**Crystals with the half-Heusler structure and their calculated band gap and Young's modulus**

For 7 crystals with the half-Heusler structure, the band gap and Young's modulus listed in the table are results of calculations carried out with CP2K 2026.2 at the PBEsol level.

```
crystal,band gap (eV),Young's modulus (GPa)
LiZnP,1.2,130
VNiAs,0.0,116
VCoSn,0.6,144
PtMoSi,0.0,29
YPtP,0.0,70
CaAuAs,0.0,58
YPtAs,0.0,107
```

The highest Young's modulus in the set belongs to VCoSn (144 GPa), and the lowest to PtMoSi (29 GPa). In most of these crystals a higher Young's modulus is matched by a larger band gap, although this holds as a tendency rather than a rule.

A counterexample is provided by VCoSn, whose Young's modulus is higher than that of LiZnP (144 GPa against 130 GPa) while its band gap is smaller (0.6 eV against 1.2 eV). For the 3 crystals that contain platinum, the mean Young's modulus comes to 69 GPa, and for the remaining crystals to 112 GPa.